## Point defects in crystals that contain gallium: calculated distance to the site's neighbours and change in volume per atom

For 8 point defects in crystals that contain gallium we calculated the distance to the site's neighbours and change in volume per atom with PBEsol, using VASP. The results are collected in the table below.

| crystal | crystal structure | defect | mean distance to neighbours (Å) | change in volume (%) |
|---|---|---|---|---|
| Nb3Ga | Pm-3n | 25% Al | 2.87 | 0.273 |
| AlGaSbAs | Pmm2 | Pb-doped, cell of 32 atoms | 2.83 | 2.445 |
| GaTlAsP | R3m | 25% Pb | 2.70 | 5.894 |
| GaSb | wurtzite | Ge-doped, cell of 36 atoms | 2.70 | 0.676 |
| Ga3InAs2P2 | R3m | Se-doped, cell of 32 atoms | 2.63 | 1.984 |
| Al2Ga5As6P | R3m | Sb-doped, cell of 42 atoms | 2.58 | 1.144 |
| ThGa2 | I4_1/amd | 25% In, +1.6% biaxial strain in the (001) plane | 2.55 | 4.191 |
| GaAlAs2 | Cm | 12.5% Se, −0.8% biaxial strain in the (100) plane | 2.54 | 0.663 |

Of the crystals listed, Nb3Ga with 25% Al has the largest distance to the site's neighbours (2.87 Å) and GaAlAs2 with 12.5% Se has the smallest distance to the site's neighbours (2.54 Å). There is no clear connection here between change in volume per atom and distance to the site's neighbours.